What follows is a table of 6 crystals of space group P4mm that contain oxygen together with their elastic constant C13, minimum direct gap, Poisson's ratio and elastic constant C11, each value calculated with PBE in VASP.

```
crystal    C13 (GPa)  minimum direct gap (eV)  Poisson's ratio  C11 (GPa)
PbTiO3            47                      2.9            0.251     174.77
NaTi2BiO6         47                      2.4            0.345     196.79
Sr2TiPbO6         63                      1.2            0.276     206.38
Ti2SnPbO6         42                      2.2            0.257     208.99
Ba2TiPbO6         63                      1.2            0.241     230.33
Mg2ZnCdO4        112                      1.7            0.321     258.58
```

Comparing the columns shows that a lower elastic constant C11 mostly accompanies a larger minimum direct gap, even if the pattern has exceptions. The tendency does not hold for Mg2ZnCdO4 and Sr2TiPbO6. Here the crystal with the larger minimum direct gap is Mg2ZnCdO4 (1.7 eV against 1.2 eV), but the elastic constant C11 of Mg2ZnCdO4 (258.58 GPa) is higher than that of Sr2TiPbO6 (206.38 GPa).